The values in the table were obtained from PBEsol calculations in Quantum ESPRESSO 7.5 and cover the density, formation energy and mean nearest-neighbour distance of 19 crystals of space group Fm-3m that contain fluorine.

```
crystal    density (g/cm³)  formation energy (eV/atom)  mean nearest-neighbour distance (Å)
Cs2CoAgF6            5.509                      -2.082                                 2.22
Rb2HgBiF6            5.406                      -2.203                                 2.49
Na2ScInF6            2.959                      -2.815                                 2.28
Rb2SiF6              3.481                      -3.197                                 2.00
Mg2CuAuF6            5.931                      -2.147                                 2.11
Cs2SeBrF6            4.042                      -1.972                                 2.31
Rb2PdF6              4.146                      -2.123                                 2.17
K2SiF6               2.781                      -3.191                                 1.96
Tl2HgBiF6            7.536                      -1.730                                 2.47
Cs2SiF6              3.923                      -3.215                                 2.03
Rb2GeF6              3.823                      -2.789                                 2.09
Cs2CoAuF6            6.620                      -1.925                                 2.17
Li6MgF8              2.662                      -3.045                                 1.99
YScF6                2.833                      -4.094                                 2.03
K2LiMnF6             3.336                      -2.748                                 2.12
Cs2PdF6              4.491                      -2.149                                 2.21
Cs2MnHgF6            5.207                      -2.391                                 2.23
Rb2MnHgF6            4.671                      -2.342                                 2.21
K2MnAuF6             4.680                      -2.140                                 2.19
```

On the whole, the density was higher where the formation energy was higher, although the tendency was not strict. Against this tendency, Cs2SeBrF6 had a higher formation energy than Rb2HgBiF6 (-1.972 eV/atom against -2.203 eV/atom) but a density that was lower (4.042 g/cm³ against 5.406 g/cm³). Likewise, Cs2SiF6 had a density of 3.923 g/cm³ while Na2ScInF6 had one of 2.959 g/cm³, which was lower, even though Na2ScInF6 had the higher formation energy (-2.815 eV/atom against -3.215 eV/atom).